Calculations with PBE in VASP 6.6.1 were carried out for 12 films that contain palladium. The table gives the resulting work function and density of states near the Fermi level. The geometries were not relaxed in these calculations but taken from an earlier relaxation with PBEsol.

```
crystal          crystal structure                    film  work function (eV)  DOS within 0.2 eV of the Fermi level (states/eV per atom)
PdPtSn8(100)                  C222                  12.9 Å                4.18                                                      0.526
TiZn2Pd(110)                P4/mmm                   4.2 Å                4.37                                                      0.945
InAuPdSn(11-20)               P3m1                   6.3 Å                4.37                                                      0.516
PdTeSe(11-20)                 P3m1                   9.7 Å                4.54                                                      0.317
CoPdSiGe(001)                 P2_1                   9.4 Å                4.56                                                      0.606
PdPtGe2(100)                Pmn2_1                   7.3 Å                4.59                                                      0.431
TiPdSi2(010)                Pmc2_1                  14.3 Å                4.65                                                      0.588
NbPd3(100)                  I4/mmm                   7.8 Å                4.66                                                      0.925
NiPd2IrGe2(100)             P4/nmm                   7.4 Å                4.69                                                      0.519
Pd4Se(001)                 P-42_1c                   8.5 Å                4.75                                                      0.716
AuPd2P(010)                      –  7 Å, Au at the surface                4.97                                                      0.382
PdPt(101)                   P4/mmm                   6.7 Å                5.48                                                      2.117
```

The density of states near the Fermi level ranges from 0.317 states/eV per atom for PdTeSe(11-20) to 2.117 states/eV per atom for PdPt(101). Within this set, the work function shows no evident dependence on the density of states near the Fermi level.